### Density, volume per atom and formation energy computed for crystals of space group Pm that contain phosphorus

Calculated quantities: density, volume per atom and formation energy. Set: 11 crystals of space group Pm that contain phosphorus. Method: PBEsol. Program: VASP. The mean atomic mass follows from the chemical formula and is therefore not an output of the calculations.

| crystal | density (g/cm³) | mean atomic mass (u) | volume per atom (Å³) | formation energy (eV/atom) |
|---|---|---|---|---|
| AlIn7Sb3As2P3 | 5.196 | 90 | 28.737 | -0.139 |
| In6As5P | 5.455 | 91 | 27.765 | -0.193 |
| Ga3InSbAs2P | 5.251 | 78 | 24.769 | -0.189 |
| Al3Ga2In3As6P2 | 4.649 | 67 | 24.027 | -0.317 |
| AlIn5B2P8 | 4.343 | 54 | 20.800 | -0.061 |
| Al4AsP2N | 2.982 | 32 | 18.015 | -0.537 |
| VMnP2Br2 | 5.141 | 55 | 17.638 | -0.362 |
| Zr4GeP7 | 5.495 | 55 | 16.479 | -1.045 |
| Fe2Sb2PS | 7.220 | 70 | 16.032 | -0.352 |
| AlGa2BP3N | 3.800 | 36 | 15.524 | -0.393 |
| Co4W4B2AsP | 13.459 | 92 | 11.295 | -0.366 |

Of all entries, AlIn7Sb3As2P3 has the largest volume per atom, 28.737 Å³, and Co4W4B2AsP the smallest, 11.295 Å³. Crystals with a larger volume per atom mostly have a higher formation energy as well.

In6As5P and AlIn5B2P8 deviate from this tendency. In6As5P has the larger volume per atom of the two (27.765 Å³ against 20.800 Å³), yet its formation energy is lower than that of AlIn5B2P8 (-0.193 eV/atom against -0.061 eV/atom). The 5 crystals that contain indium have a mean volume per atom of 25.220 Å³. The others have a mean of 15.831 Å³.